The table lists 14 crystals that contain silicon with their density of states near the Fermi level and volume per atom. All values were calculated with r2SCAN in the unnamed plane-wave code.

```
crystal            DOS within 0.2 eV of the Fermi level (states/eV per atom)  volume per atom (Å³)
ZrSi2 (fluorite)                                                        0.87                  20.7
NiSi2 (I4/mcm)                                                          0.25                  12.2
TiCoSi (P-62m)                                                          0.65                  12.7
FePtSi4 (R-3m)                                                          0.35                  14.1
Si3Sn2 (R-3m)                                                           0.10                  25.6
Si4C (C2/m)                                                             0.06                  15.8
ZrTa2NbSi2 (Fmm2)                                                       0.59                  16.8
Si5C (I-4m2)                                                            0.03                  16.5
YSi (Cmcm)                                                              0.48                  21.7
YNbBe2Si2 (P-3m1)                                                       0.20                  14.9
Ni6Si2Ge (P-6)                                                          0.29                  11.1
SiSnPb8 (Cm)                                                            0.21                  38.7
ScSi (Cmcm)                                                             0.48                  18.1
Si5GeC4 (P3m1)                                                          0.15                  13.0
```

The density of states near the Fermi level varies without a clear pattern when the crystals are compared by volume per atom. The largest volume per atom in the table belongs to SiSnPb8, at 38.7 Å³. The smallest belongs to Ni6Si2Ge, at 11.1 Å³. ZrTa2NbSi2 and Si5C have nearly the same volume per atom, at 16.8 Å³ and 16.5 Å³. Their values of the density of states near the Fermi level differ clearly, at 0.59 states/eV per atom and 0.03 states/eV per atom.